Minimum optical phonon frequency, lattice thermal conductivity at 300 K and maximum zone-centre phonon frequency without LO shift of crystals that contain gallium, a worked exercise

For this exercise we take 6 crystals that contain gallium and tabulate their minimum optical phonon frequency, lattice thermal conductivity at 300 K and maximum zone-centre phonon frequency without LO shift. Every value was calculated with PET-OMat-S, using UPET 0.3.1.

| crystal | min. optical phonon at Γ (cm⁻¹) | lattice thermal conductivity at 300 K (W/(m K)) | max. phonon at Γ, no LO shift (cm⁻¹) |
|---|---|---|---|
| GaIn4Sb2P3 (Imm2) | 34.2 | 7.9 | 295 |
| GaIn2Cu3O6 (C2/m) | 71.3 | 11.9 | 647 |
| AlGa3P4 (P-43m) | 99.4 | 49.8 | 418 |
| AlGa2N3 (Imm2) | 173.5 | 103.0 | 687 |
| GaBPN (P3m1) | 153.8 | 104.1 | 872 |
| GaAlN2 (Pmc2_1) | 142.3 | 111.7 | 701 |

No crystal in the table exceeds the minimum optical phonon frequency of AlGa2N3, which is 173.5 cm⁻¹, and none falls below that of GaIn4Sb2P3, which is 34.2 cm⁻¹. As a general tendency, where the minimum optical phonon frequency is higher, the maximum zone-centre phonon frequency without LO shift is higher too. Compare AlGa3P4 with GaIn2Cu3O6. The minimum optical phonon frequency of AlGa3P4 is higher (99.4 cm⁻¹ against 71.3 cm⁻¹), while its maximum zone-centre phonon frequency without LO shift is lower (418 cm⁻¹ against 647 cm⁻¹). Taking the 3 crystals that contain nitrogen on their own, we find a mean minimum optical phonon frequency of 156.5 cm⁻¹. For the remainder the mean is 68.3 cm⁻¹.